Overview of outward shift of the neighbours and gap between filled and empty levels for point defects in crystals that contain oxygen

Here we collect 12 point defects in crystals that contain oxygen and their outward shift of the neighbours and gap between filled and empty levels. Every value was calculated with PBEsol, using SIESTA 5.4.2.

| crystal | crystal structure | defect | mean outward shift of neighbours (Å) | gap between filled and empty levels (eV) |
|---|---|---|---|---|
| Ca3SnO | Pm-3m | Sn vacancy, cell of 34 atoms | 0.04 | 0.0 |
| Li2O | R-3m | Li vacancy, +1.6% biaxial strain in the (111) plane, cell of 23 atoms | 0.09 | 0.0 |
| MgZn4O5 | R3m | Zn vacancy (site 2 of 4), cell of 29 atoms | 0.17 | 0.0 |
| BaZrO3 | cubic perovskite | Ba vacancy, cell of 39 atoms | 0.13 | 0.0 |
| WMoO6 | P4mm | W-on-Mo antisite, cell of 32 atoms | 0.01 | 0.1 |
| Ba3ZrSnO7 | I4mm | O vacancy (next to 1 Sn and 1 Zr), cell of 23 atoms | -0.06 | 0.7 |
| KH2Br3O | Pc | Br vacancy (site 3 of 3), cell of 27 atoms | -0.72 | 0.7 |
| MgZn3O4 | Pm-3m | Zn-on-Mg antisite, cell of 32 atoms | 0.01 | 1.2 |
| TaNbO5 | Pmm2 | Nb-on-Ta antisite, cell of 28 atoms | 0.00 | 1.7 |
| MgZnO2 | R3m | O vacancy (next to 3 Mg and 1 Zn), cell of 27 atoms | -0.08 | 2.0 |
| Mg2Al3GaO8 | Cm | O vacancy (site 8 of 8), cell of 27 atoms | -0.13 | 2.9 |
| SiO2 | C2/c | O vacancy (site 5 of 5), cell of 23 atoms | -0.29 | 5.5 |

There is a rough trend that the outward shift of the neighbours is smaller where the gap between filled and empty levels is larger. The trend breaks for the O vacancy in MgZnO2 and the Br vacancy in KH2Br3O. The O vacancy in MgZnO2 has a gap between filled and empty levels of 2.0 eV and the Br vacancy in KH2Br3O one of 0.7 eV, yet the outward shift of the neighbours is -0.08 Å for the O vacancy in MgZnO2 and -0.72 Å for the Br vacancy in KH2Br3O, so larger for the O vacancy in MgZnO2. The largest outward shift of the neighbours in the table belongs to the Zn vacancy in MgZn4O5 (0.17 Å), the smallest outward shift of the neighbours to the Br vacancy in KH2Br3O (-0.72 Å).